## Densities of states near the Fermi level of crystals that contain nitrogen

This page collects calculated densities of states near the Fermi level for 7 crystals that contain nitrogen. The calculations used PW91 in Elk 10.4.9. Before these calculations, all structures had been relaxed with PBEsol. Mean atomic masses were not calculated. They were taken from the formulas.

| crystal | mean atomic mass (u) | DOS within 0.2 eV of the Fermi level (states/eV per atom) |
|---|---|---|
| HfN (NiAs type) | 96 | 0.25 |
| HfN (rock salt) | 96 | 0.30 |
| ZrHf2CN2 (P3m1) | 81 | 0.27 |
| Hf2TiCN2 (P3m1) | 74 | 0.30 |
| NbN (rock salt) | 53 | 0.48 |
| ZrN (rock salt) | 53 | 0.33 |
| Mg2MoIN2 (P-6m2) | 50 | 0.44 |

Of all entries, NbN has the highest density of states near the Fermi level, 0.48 states/eV per atom. HfN (NiAs type) has the lowest one, 0.25 states/eV per atom. The density of states near the Fermi level and the mean atomic mass tend to move in opposite directions. HfN (rock salt) breaks the pattern when set beside ZrHf2CN2. Its density of states near the Fermi level is higher (0.30 states/eV per atom against 0.27 states/eV per atom). Its mean atomic mass, however, is higher (96 u against 81 u). The mean density of states near the Fermi level is 0.28 states/eV per atom for the 4 crystals that contain hafnium. It is 0.42 states/eV per atom for all other entries.